Computed volume per atom and elastic constant C44 for a set of crystals that contain tin

Listed below are the volume per atom and elastic constant C44 of 10 crystals that contain tin, each computed at the PBEsol level with the unnamed code.

```
crystal    structure  volume per atom (Å³)  C44 (GPa)
Ge2Sn3C         P3m1                  24.1       31.4
YTiSn         P4/nmm                  23.3       39.4
GaAuSnS4         I-4                  22.9       18.8
MgSn2P2         R-3m                  21.8       38.7
InNiSn        I4/mmm                  19.1       37.4
Pt7Sn          Fm-3m                  15.5       67.7
Ba2SnPbO6     P4/mmm                  14.8       71.6
MgSnN2          P3m1                  14.0       48.2
Fe2NiSn        F-43m                  13.0      104.8
Ge5SnN8         R-3m                  10.5      137.2
```

The elastic constant C44 ranged from 18.8 GPa for GaAuSnS4 to 137.2 GPa for Ge5SnN8. When the crystals were compared pairwise, the one with the larger volume per atom usually had the lower elastic constant C44. An exception was YTiSn, whose volume per atom of 23.3 Å³ exceeded the 19.1 Å³ of InNiSn, while its elastic constant C44 of 39.4 GPa was higher than the 37.4 GPa of InNiSn.